I calculated the band gaps of 8 crystals of space group R-3m that contain sulfur with G0W0@PBEsol in VASP. The results are in the table. The geometries come from a prior relaxation with PBEsol. The mean atomic masses are taken from the formulas and were not calculated.

```
crystal  band gap (eV)  mean atomic mass (u)
TlBiS2            0.53                   119
RbYS2             3.66                    60
KBiS2             2.21                    78
NaPt2S3           1.72                    85
KInS2             3.01                    55
KYS2              3.71                    48
KPt2S3            1.99                    88
Pb2SeS            0.62                   131
```

The band gap and the mean atomic mass mostly run opposite: where the band gap is larger, the mean atomic mass tends to be lower. An exception is RbYS2: its band gap is larger than that of KInS2 (3.66 eV against 3.01 eV), yet its mean atomic mass is higher (60 u against 55 u). The mean band gap is 2.73 eV for the 4 crystals that contain potassium and 1.63 eV for the remainder.